The table lists the elastic constant C44 and bulk modulus of 17 crystals of space group R3m, calculated with PET-OMat-S+D3(BJ) in UPET 0.3.1.

```
crystal     C44 (GPa)  bulk modulus (GPa)
Ga4In3P7        33.17                72.4
MgZn4Se4S       19.58                61.5
Ga4TeSe2S       10.64                30.1
ScSbTe2S        26.82                39.4
HgCdSe2         11.76                48.0
Hf2BrN2Cl        0.85                48.4
Ti2InNi2P       74.19               143.3
Hg5TeSe2S2      10.03                47.0
Al2Ga2InP5      37.77                79.2
MgCdSe2         13.02                49.6
Sc2GaIn2N5      88.10               188.1
Ga3In2N5        67.71               148.1
MoSeS           15.26                59.8
Bi3Sb5          24.31                38.4
HgZnTe2         14.59                42.6
TaVMo2O11       25.48                67.2
MnBiSbTe4       22.52                38.1
```

With 88.10 GPa, Sc2GaIn2N5 has the highest elastic constant C44 in the table, while Hf2BrN2Cl has the lowest, 0.85 GPa. The bulk modulus and the elastic constant C44 tend to increase together: crystals with a higher bulk modulus mostly have a higher elastic constant C44. The trend is broken by Hf2BrN2Cl and MnBiSbTe4. With 48.4 GPa, Hf2BrN2Cl has a higher bulk modulus than MnBiSbTe4 with 38.1 GPa, but the elastic constant C44 of Hf2BrN2Cl (0.85 GPa) is lower than that of MnBiSbTe4 (22.52 GPa). Of the crystals in the table, 5 contain indium. Their mean elastic constant C44 is 60.19 GPa, while that of the others is 16.24 GPa.